Calculated maximum atomic spin moment and maximum shift of a host atom of point defects in crystals that contain aluminium

All values below come from PBEsol calculations in ABINIT and give the maximum atomic spin moment and maximum shift of a host atom of 6 point defects in crystals that contain aluminium.

\begin{tabular}{lrrrr}
\hline
crystal & crystal structure & defect & max. spin moment of an atom (μB) & max. shift of a host atom (Å) \\
\hline
Al2BP3 & P3m1 & B vacancy, cell of 23 atoms & 0.11 & 0.77 \\
Al2PN & R3m & P vacancy, cell of 27 atoms & 0.11 & 0.36 \\
AlH3 & Pnnm & H vacancy (site 2 of 4), cell of 47 atoms & 0.07 & 0.20 \\
YAl2GaN4 & P-42m & Y vacancy, cell of 31 atoms & 0.32 & 0.06 \\
AlN & wurtzite & Al vacancy, cell of 35 atoms & 0.30 & 0.21 \\
TiAlIrRu & P4mm & Ti-on-Al antisite, cell of 32 atoms & 0.10 & 0.06 \\
\hline
\end{tabular}

The maximum atomic spin moment is largest for the Y vacancy in YAl2GaN4, at 0.32 μB, and smallest for the H vacancy in AlH3, at 0.07 μB. The table shows no consistent connection between maximum shift of a host atom and maximum atomic spin moment. Crystals that contain nitrogen (3 in the table) average 0.24 μB in maximum atomic spin moment, against 0.09 μB for the others.